Table of effective hole mass and density: crystals of two elements

For 14 crystals of two elements we have calculated the effective hole mass and density with MS2, and the runs were done in VASP 6.6.1. The results are tabulated below.

| crystal | hole mass (mₑ) | density (g/cm³) |
|---|---|---|
| GaN (wurtzite) | 0.398 | 6.22 |
| ZrO2 (fluorite) | 0.702 | 6.22 |
| ZnSe (R3m) | 0.316 | 5.32 |
| CsI (CsCl type) | 1.043 | 4.40 |
| Sc2O3 (R-3c) | 1.389 | 3.87 |
| Si3N4 (P6_3/m) | 1.007 | 3.20 |
| Ga2O3 (R-3c) | 1.356 | 6.47 |
| Cu2O (Pn-3m) | 0.355 | 6.20 |
| TiO2 (fluorite) | 0.566 | 4.78 |
| CdF2 (fluorite) | 2.778 | 6.32 |
| SrTe (rock salt) | 0.391 | 4.76 |
| HfO2 (fluorite) | 0.701 | 11.03 |
| SiC (zinc blende) | 0.500 | 3.23 |
| ZnS (R3m) | 0.430 | 4.14 |

Effective hole mass and density do not appear to be connected in any clear way across these crystals. With an effective hole mass of 0.702 mₑ, ZrO2 is very near HfO2 at 0.701 mₑ. The density is another matter: 6.22 g/cm³ against 11.03 g/cm³. In the series TiO2 0.566 mₑ, ZrO2 0.702 mₑ, HfO2 0.701 mₑ, only one element is swapped for the next one down its group, and the effective hole mass does not move in one direction all the way.